We calculated the mean nearest-neighbour distances of 11 crystals that contain arsenic with SevenNet-l3i5, using SevenNet 0.13.0, and list them in the following table. Unlike the calculated columns, the mean atomic mass comes from the formula.

```
crystal     structure  mean atomic mass (u)  mean nearest-neighbour distance (Å)
RbCd4As3         R-3m                  95.0                               2.8254
Na2Zn2SbAs       P4mm                  62.2                               2.8211
CaAgAs       P6_3/mmc                  74.3                               2.8209
TaAs           I4_1md                 127.9                               2.6279
MoAs          WC type                  85.4                               2.5738
AlGaSbAs         Pmm2                  73.3                               2.5596
SrZnAsF        P4/nmm                  61.7                               2.5505
Al4SbAsP2          Pm                  45.8                               2.4384
MnFeAs         P4/nmm                  61.9                               2.4062
Al2AsP           Ima2                  40.0                               2.4042
Ga8AsP7         F-43m                  53.1                               2.3872
```

A higher mean atomic mass mostly goes with a larger mean nearest-neighbour distance, though not in every case. Exceptions exist. One is MoAs, whose mean atomic mass of 85.4 u is higher than the 62.2 u of Na2Zn2SbAs, while its mean nearest-neighbour distance of 2.5738 Å is smaller than the 2.8211 Å of Na2Zn2SbAs. The mean nearest-neighbour distance is largest for RbCd4As3, at 2.8254 Å, and smallest for Ga8AsP7, at 2.3872 Å.